# Results for selenium-doped crystals: distance to the site's neighbours and density of states near the Fermi level

This table holds distance to the site's neighbours and density of states near the Fermi level of 9 selenium-doped crystals, each computed with r2SCAN using VASP.

```
crystal,crystal structure,defect,mean distance to neighbours (Å),DOS within 0.4 eV of the Fermi level (states/eV per atom)
InTe,rock salt,"Se-doped, cell of 32 atoms",3.0144,0.431
PtBiTe,P2_13,"Se-doped, cell of 24 atoms",2.7532,0.427
PdAs2,Pa-3,"Se-doped, cell of 24 atoms",2.5305,0.231
Al4PN3,P3m1,"Se-doped, cell of 32 atoms",2.4052,0.090
ZrTiCN,R3m,"Se-doped, cell of 28 atoms",2.4967,0.307
In3AsP2,P-3m1,"Se-doped, cell of 24 atoms",2.8574,0.376
NbN,NiAs type,"Se-doped, cell of 36 atoms",2.4107,0.204
KCu4S3,P4/mmm,"Se-doped, cell of 32 atoms",2.4222,0.512
TaN,WC type,"Se-doped, cell of 36 atoms",2.3948,0.076
```

The density of states near the Fermi level ranges from 0.076 states/eV per atom for Se-doped TaN to 0.512 states/eV per atom for Se-doped KCu4S3. The distance to the site's neighbours and the density of states near the Fermi level tend to rise together, with some exceptions. Se-doped In3AsP2 and Se-doped KCu4S3 run against this: Se-doped In3AsP2 has the larger distance to the site's neighbours (2.8574 Å against 2.4222 Å), yet its density of states near the Fermi level is lower, 0.376 states/eV per atom against 0.512 states/eV per atom. With almost equal distance to the site's neighbours, 2.4107 Å for Se-doped NbN and 2.4222 Å for Se-doped KCu4S3, the two still differ clearly in density of states near the Fermi level, at 0.204 states/eV per atom and 0.512 states/eV per atom.